### Volume per atom and Debye temperature of crystals that contain silicon: calculated values

Calculations with r2SCAN+rVV10 in VASP 6.6.1 were made for 18 crystals that contain silicon, and the volume per atom and Debye temperature obtained from them are listed below.

| crystal | volume per atom (Å³) | elastic Debye temperature (K) |
|---|---|---|
| SiGe3 (P-4m2) | 21.99 | 420 |
| Si5Ge3 (P-43m) | 20.96 | 506 |
| Si5Ge2C (P-42m) | 17.72 | 593 |
| CrSi2 (I4/mmm) | 11.57 | 884 |
| TiSiC2 (P-4m2) | 11.70 | 654 |
| ZrSiO4 (I-4m2) | 11.35 | 561 |
| Si3Ge (P-4m2) | 20.64 | 549 |
| TaSi2 (P6_222) | 14.38 | 563 |
| MoSi2 (P6_222) | 13.27 | 712 |
| SiGeSn2 (P-4m2) | 27.79 | 304 |
| Si7Pb (I-42m) | 21.97 | 450 |
| SiGe7 (P-43m) | 22.37 | 397 |
| SiC (zinc blende) | 10.30 | 1195 |
| Si7Sn (I-42m) | 21.56 | 528 |
| Si5C3 (P-43m) | 12.48 | 953 |
| Ni3Si (Cu3Au type) | 10.34 | 584 |
| HfSiC2 (P-4m2) | 12.99 | 363 |
| SiGe (zinc blende) | 21.15 | 477 |

As a tendency, the volume per atom decreased across the table as the Debye temperature increased. This did not hold for Si7Sn and HfSiC2. The Debye temperature of Si7Sn was higher (528 K against 363 K), while its volume per atom was larger (21.56 Å³ against 12.99 Å³).